This table reports calculated volume per atom, minimum direct gap, effective electron mass and effective hole mass for 9 crystals that contain germanium. The calculations were made with r2SCAN in GPAW.

```
crystal        structure  volume per atom (Å³)  minimum direct gap (eV)  electron mass (mₑ)  hole mass (mₑ)
GeSn6C5             P31m                 17.66                    0.423                 0.1            0.17
NaGeI3               R3m                 45.46                    1.251                 0.3            0.22
Li2CdGeTe4         I-42m                 31.15                    1.163                 0.3            0.37
GeC5                P3m1                  7.72                    2.817                 0.4            0.43
Ag2GeS3           Cmc2_1                 22.42                    1.094                 0.2            0.96
CaMgGe      half-Heusler                 25.84                    1.486                 0.4            0.96
SiGeO4           P-42_1m                  8.59                    3.874                 0.4            1.31
SiGe3O8             P2/m                  8.96                    3.019                 0.3            1.31
Ti2SiGeO8           Imm2                  9.53                    1.929                 1.4            1.61
```

Among these crystals, the volume per atom reaches its maximum of 45.46 Å³ for NaGeI3 and its minimum of 7.72 Å³ for GeC5. The table shows a general trend of smaller volumes per atom in crystals with larger minimum direct gaps. NaGeI3 does not fit this tendency: its minimum direct gap is larger than that of GeSn6C5 (1.251 eV against 0.423 eV), yet its volume per atom is larger (45.46 Å³ against 17.66 Å³). Averaged over the 3 crystals that contain oxygen, the volume per atom is 9.03 Å³. For the rest of the table, the mean is 25.04 Å³.